### Computed distance to the site's neighbours and change in volume per atom of gallium-doped crystals

The table below lists distance to the site's neighbours and change in volume per atom for 8 gallium-doped crystals, all calculated with PBE in VASP 6.6.1.

| crystal | crystal structure | defect | mean distance to neighbours (Å) | change in volume (%) |
|---|---|---|---|---|
| Si5GeC4 | Cm | Ga-doped, cell of 30 atoms | 2.03 | 0.83 |
| Sr2HfSnO6 | I4/m | Ga-doped, cell of 40 atoms | 2.04 | -0.88 |
| Ti2CuS4 | spinel | Ga-doped, cell of 28 atoms | 2.30 | 1.09 |
| Cr2CdS4 | spinel | Ga-doped, cell of 28 atoms | 2.39 | -1.88 |
| NiSi | P2_13 | Ga-doped, cell of 32 atoms | 2.50 | 0.48 |
| SiGe2Sn | P3m1 | Ga-doped, cell of 36 atoms | 2.53 | 0.15 |
| Co | fcc | Ga-doped, cell of 27 atoms | 2.54 | 0.64 |
| CoSi | P2_13 | Ga-doped, cell of 32 atoms | 2.58 | 0.95 |

The largest distance to the site's neighbours in the table belongs to Ga-doped CoSi (2.58 Å), the smallest to Ga-doped Si5GeC4 (2.03 Å). In this table, the change in volume per atom and the distance to the site's neighbours show no clear relation to each other.